Listed below are the volume per atom, density and formation energy of 12 crystals of three elements. All values were calculated with PBE+D3 in VASP.

| crystal | structure | volume per atom (Å³) | density (g/cm³) | formation energy (eV/atom) |
|---|---|---|---|---|
| CsCuCl3 | cubic perovskite | 24.55 | 4.1 | -1.23 |
| Ga2SeS | R3m | 23.39 | 4.4 | -0.65 |
| Zn2SeS | P3m1 | 21.10 | 4.8 | -0.78 |
| Zn2SeS | R3m | 21.08 | 4.8 | -0.78 |
| CdSnP2 | I-42d | 25.47 | 4.8 | -0.15 |
| In5AsP4 | I-4 | 26.46 | 4.9 | -0.24 |
| In2SeS | R3m | 28.27 | 5.0 | -0.56 |
| Ga3InSe4 | P3m1 | 26.30 | 5.1 | -0.57 |
| In4Se3S | P3m1 | 29.29 | 5.2 | -0.55 |
| GaInSe2 | P6_3mc | 27.50 | 5.2 | -0.54 |
| In2PN | P-6m2 | 21.41 | 5.3 | 0.58 |
| AgInTe2 | R3m | 33.73 | 5.9 | -0.21 |

A higher formation energy mostly goes with a higher density. Compared with Ga3InSe4, CdSnP2 has the higher formation energy (-0.15 eV/atom against -0.57 eV/atom), yet its density is lower, at 4.8 g/cm³ against 5.1 g/cm³. The same holds for In5AsP4 and In4Se3S: although the formation energy of In5AsP4 (-0.24 eV/atom) is higher than that of In4Se3S (-0.55 eV/atom), the density of In5AsP4 (4.9 g/cm³) is lower than that of In4Se3S (5.2 g/cm³). Among these crystals, AgInTe2 has the highest density, at 5.9 g/cm³, and CsCuCl3 the lowest density, at 4.1 g/cm³. For the 7 crystals that contain indium, the mean density is 5.2 g/cm³, compared with 4.6 g/cm³ for the rest.